# Exercise: comparing mean nearest-neighbour distance and surface energy across films with (001) faces that contain silver

We start from a table of 11 films with (001) faces that contain silver. The columns give the mean nearest-neighbour distance and surface energy, which were obtained from PET-OMAD-S calculations run in UPET.

\begin{tabular}{lrrrr}
\hline
crystal & crystal structure & film & mean nearest-neighbour distance (Å) & surface energy (J/m²) \\
\hline
Cu6Ag(001) & C2/m & 5.7 Å & 2.477 & 2.08 \\
Ag(001) & fcc & 8.0 Å & 2.836 & 1.15 \\
MgAg2(001) & Immm & 8.8 Å & 2.800 & 1.26 \\
Ag2Au3(001) & Immm & 14.3 Å & 2.816 & 1.20 \\
AgCl(001) & rock salt & 16.3 Å & 2.695 & 0.18 \\
ZrAg(001) & P4/nmm & 6.5 Å & 2.846 & 2.33 \\
AgAu2Sn(001) & Cmcm & 9.8 Å & 2.878 & 0.58 \\
Cu2AgSn(001) & Cmcm & 11.0 Å & 2.654 & 0.93 \\
AgAu6(001) & C2/m & 19.1 Å & 2.809 & 1.20 \\
AgAu4(001) & Immm & 22.1 Å & 2.823 & 1.16 \\
Al3Ag(001) & C2/m & 14.4 Å & 2.752 & 0.97 \\
\hline
\end{tabular}

The largest mean nearest-neighbour distance in the table belongs to AgAu2Sn(001) (2.878 Å). The smallest belongs to Cu6Ag(001) (2.477 Å). In this set of crystals, knowing the mean nearest-neighbour distance tells us little about the surface energy. The mean nearest-neighbour distance alone does not settle the surface energy. For Ag(001) and ZrAg(001), the mean nearest-neighbour distance is 2.836 Å and 2.846 Å, nearly equal, but the surface energy is 1.15 J/m² and 2.33 J/m².